## Crystals that contain fluorine: maximum atomic spin moments

For 13 crystals that contain fluorine, the table reports the maximum atomic spin moments. These are calculated values: VASP 6.6.1 was used with r2SCAN throughout. The geometries were not relaxed with the method used for the values here, but with PBE+U. The column with the mean atomic mass is derived from the formula of each crystal rather than calculated. These results do not tell whether every crystal listed can actually be made. Some are known only from calculations.

| crystal | mean atomic mass (u) | max. spin moment of an atom (μB) |
|---|---|---|
| Li10Mn3F16 (R-3m) | 18.6 | 4.58 |
| V9CrO15F5 (Amm2) | 28.2 | 2.96 |
| Na2YMnF7 (Imma) | 29.3 | 4.60 |
| K2ZrMn3F12 (R-3m) | 31.2 | 4.61 |
| NaZr2MnF11 (C2/m) | 31.3 | 4.64 |
| Mn2ZnCu3F12 (Cmmm) | 33.0 | 4.61 |
| CsK2Mn2F9 (P-62c) | 35.1 | 3.77 |
| Sr2GaFeF9 (P2_1) | 36.3 | 3.68 |
| Rb2FeNiF6 (R3m) | 39.9 | 3.67 |
| Ba2AlCoF9 (P2_1) | 40.9 | 2.75 |
| MnIr2F12 (I-42d) | 44.5 | 4.57 |
| CsNiF4 (P4/n) | 44.6 | 1.01 |
| Cs3Mg2MnF9 (P6_3/mmc) | 44.9 | 4.64 |

Knowing the mean atomic mass of a crystal in this set does not tell you much about its maximum atomic spin moment.